### Crystals of two elements and their product of resistivity and mean free path, Drude plasma energy and volume per atom

Here are 12 crystals of two elements. The columns show product of resistivity and mean free path, Drude plasma energy and volume per atom. These are calculated values. The method is PBEsol, and the program is VASP.

\begin{tabular}{lrrrr}
\hline
crystal & structure & resistivity × mean free path (×10⁻¹⁶ Ω m²) & Drude plasma energy (eV) & volume per atom (Å³) \\
\hline
CaLi & CsCl type & 11.09 & 5.360 & 30.552 \\
Cu2Au & cubic Laves & 9.27 & 6.846 & 13.226 \\
NbW3 & P2/m & 8.99 & 7.128 & 16.062 \\
NbMo3 & R-3m & 7.98 & 7.575 & 15.802 \\
Rh3Ir & Cu3Au type & 3.58 & 9.525 & 13.625 \\
AlCu & R-3m & 7.55 & 8.339 & 13.323 \\
ZrPt & Cmcm & 18.42 & 3.784 & 18.686 \\
NbAl2 & P6/mmm & 11.29 & 4.772 & 16.015 \\
V5Al & Cmmm & 9.65 & 3.873 & 13.304 \\
AlAg5 & P-62m & 10.48 & 7.540 & 16.324 \\
TiCo3 & Cu3Au type & 6.57 & 5.032 & 11.111 \\
Zr2Si & I4/mcm & 19.21 & 3.511 & 18.874 \\
\hline
\end{tabular}

The product of resistivity and mean free path and the volume per atom tend to rise together. A larger product of resistivity and mean free path usually comes with a larger volume per atom. Some crystals may not follow. Cu2Au and Rh3Ir break this trend. Cu2Au has the larger product of resistivity and mean free path of the two, 9.27 ×10⁻¹⁶ Ω m² against 3.58 ×10⁻¹⁶ Ω m². Yet its volume per atom is smaller: 13.226 Å³ against 13.625 Å³. The product of resistivity and mean free path of CaLi is 11.09 ×10⁻¹⁶ Ω m². The product of resistivity and mean free path of NbAl2 is 11.29 ×10⁻¹⁶ Ω m², nearly the same. The volume per atom is 30.552 Å³ for CaLi and 16.015 Å³ for NbAl2.